Calculated mean nearest-neighbour distance and band gap of 9 crystals of space group C222 that contain tellurium. Method r2SCAN, program VASP 6.6.1. Mean atomic mass comes from the formula alone.

```
crystal	mean atomic mass (u)	mean nearest-neighbour distance (Å)	band gap (eV)
Hg3Te2Se	156.0	2.75	0.00
ZnCd3HgTe4Se	119.3	2.70	0.74
Cd3Te2Se	111.9	2.79	0.39
Zn3Te2Se	88.4	2.60	0.85
Ge2BiSb3Te8	124.3	3.01	0.00
Sc4GeSnTe8	99.4	2.91	0.46
Hg6Te4SeS	152.1	2.73	0.00
Mg2ZnCd3Te6	101.4	2.75	1.80
Cd2TeSe	107.8	2.71	1.00
```

Zn3Te2Se 0.85 eV, Cd3Te2Se 0.39 eV, Hg3Te2Se 0.00 eV: only one element changes, down a group, and band gap decreases each time. Crystals with a higher mean atomic mass mostly have a smaller band gap. An exception is Mg2ZnCd3Te6: its mean atomic mass is higher than that of Zn3Te2Se (101.4 u against 88.4 u), yet its band gap is larger (1.80 eV against 0.85 eV). The tendency also fails for Cd2TeSe and Sc4GeSnTe8: with a higher mean atomic mass than Sc4GeSnTe8 (107.8 u against 99.4 u), Cd2TeSe still has a larger band gap (1.00 eV against 0.46 eV).